# Results for films that contain niobium: density of states near the Fermi level and work function

Every value in the table below is a calculated one: GPAW 26.7.0 was used with r2SCAN to obtain the density of states near the Fermi level and work function of 8 films that contain niobium. The structures themselves come from an earlier relaxation with PBE, not from the method used for the properties.

| crystal | crystal structure | film | DOS within 0.2 eV of the Fermi level (states/eV per atom) | work function (eV) |
|---|---|---|---|---|
| TaNbSe3(010) | P2_1/m | 6.9 Å | 0.45 | 4.92 |
| TiNbAl6(010) | C2/m | 9.6 Å | 0.55 | 4.41 |
| NbZn3(111) | Cu3Au type | 4.5 Å | 0.81 | 4.30 |
| Hf3NbN4(100) | C2/m | 15.5 Å | 0.40 | 4.19 |
| HfNbC2(010) | Pmmn | 9.1 Å | 0.22 | 3.66 |
| NbC(001) | rock salt | 13.4 Å | 0.33 | 3.63 |
| Hf3Nb2C5(001) | – | 12 Å, Nb at the surface | 0.16 | 3.63 |
| Ta2Nb3B5(001) | – | 8 Å, Ta at the surface | 0.25 | 3.62 |

Of all the crystals in the table, NbZn3(111) has the highest density of states near the Fermi level, at 0.81 states/eV per atom, and Hf3Nb2C5(001) the lowest density of states near the Fermi level, at 0.16 states/eV per atom. Crystals with a higher density of states near the Fermi level tend to have a larger work function as well, although the trend is not strict. NbZn3(111) and TaNbSe3(010) are an example that does not fit. Although the density of states near the Fermi level of NbZn3(111) is higher (0.81 states/eV per atom, versus 0.45 states/eV per atom for TaNbSe3(010)), its work function is smaller (4.30 eV, versus 4.92 eV). It helps to split the table in two. Of the crystals, 3 contain carbon, and their mean density of states near the Fermi level is 0.24 states/eV per atom, whereas the other crystals have a mean of 0.49 states/eV per atom.